**Calculated change in volume per atom, density of states near the Fermi level, substitution energy and distance to the site's neighbours of point defects in crystals that contain aluminium**

For this screening we calculated the change in volume per atom, density of states near the Fermi level, substitution energy and distance to the site's neighbours of 7 point defects in crystals that contain aluminium using PBE as implemented in GPAW 26.7.0, and the results are collected in the table.

<table>
<tr><th>crystal</th><th>crystal structure</th><th>defect</th><th>change in volume (%)</th><th>DOS within 0.4 eV of the Fermi level (states/eV per atom)</th><th>substitution energy (eV)</th><th>mean distance to neighbours (Å)</th></tr>
<tr><td>TiAlGa</td><td>I-4m2</td><td>Zn-doped, cell of 24 atoms</td><td>-0.307</td><td>0.43</td><td>0.2</td><td>2.8024</td></tr>
<tr><td>Al</td><td>fcc</td><td>Ga-doped, cell of 27 atoms</td><td>0.453</td><td>0.41</td><td>0.1</td><td>2.8737</td></tr>
<tr><td>Al3Ga</td><td>C2/m</td><td>B-doped, cell of 36 atoms</td><td>-0.513</td><td>0.39</td><td>1.9</td><td>2.8245</td></tr>
<tr><td>Al6CoRh</td><td>P-6m2</td><td>Sn-doped, cell of 32 atoms</td><td>1.918</td><td>0.28</td><td>1.9</td><td>2.5698</td></tr>
<tr><td>VAl3</td><td>I4/mmm</td><td>Ge-doped, cell of 36 atoms</td><td>-0.087</td><td>0.31</td><td>0.5</td><td>2.7686</td></tr>
<tr><td>SrAl4</td><td>I4/mmm</td><td>Zr-doped, cell of 25 atoms</td><td>-4.059</td><td>0.44</td><td>1.9</td><td>3.4218</td></tr>
<tr><td>Al5CuWMo</td><td>P4/mmm</td><td>Pd-doped, cell of 32 atoms</td><td>0.911</td><td>0.27</td><td>0.1</td><td>2.7429</td></tr>
</table>

Sorting the table by distance to the site's neighbours shows that the density of states near the Fermi level mostly increases along with it, in the sense that a larger distance to the site's neighbours tends to go with a higher density of states near the Fermi level. Compare Ga-doped Al with Zn-doped TiAlGa: the distance to the site's neighbours is larger for Ga-doped Al (2.8737 Å against 2.8024 Å), while the density of states near the Fermi level is lower (0.41 states/eV per atom against 0.43 states/eV per atom). All defects here are neutral. Their energies are for atoms exchanged with the pure elements.